The following table summarises band gaps for 13 crystals that contain magnesium. The values were computed in CP2K 2026.2 at the LDA level. Relaxation of the structures had been carried out beforehand with PBEsol. The column of mean atomic mass is derived from the chemical formula alone.

```
crystal      structure  band gap (eV)  mean atomic mass (u)
Mg2Ag2SbAs       P-4m2            0.0                    77
MgCd3O4           Amm2            0.2                    53
Mg2Zn3Cd3O8       P3m1            0.2                    44
MgSnO2            P3m1            1.0                    44
MgSc2S4         spinel            1.3                    35
Mg2Zn3O5         I-4m2            1.3                    32
MgSiAs2          I-42d            1.4                    51
Mg2Zn3SeS4         R3m            1.5                    45
Mg2ZnO3         I4/mmm            2.2                    27
Mg2TiO4           Imma            2.6                    23
MgO           P6_3/mmc            3.2                    20
CaMgO4          P2_1/c            3.4                    21
Mg2SiO4          P-3m1            4.5                    20
```

The mean atomic mass and the band gap tend to move in opposite directions, a higher mean atomic mass usually being accompanied by a smaller band gap. An exception is seen for MgSiAs2 and Mg2Zn3Cd3O8: MgSiAs2 has the higher mean atomic mass of the two (51 u against 44 u), yet its band gap is larger (1.4 eV against 0.2 eV).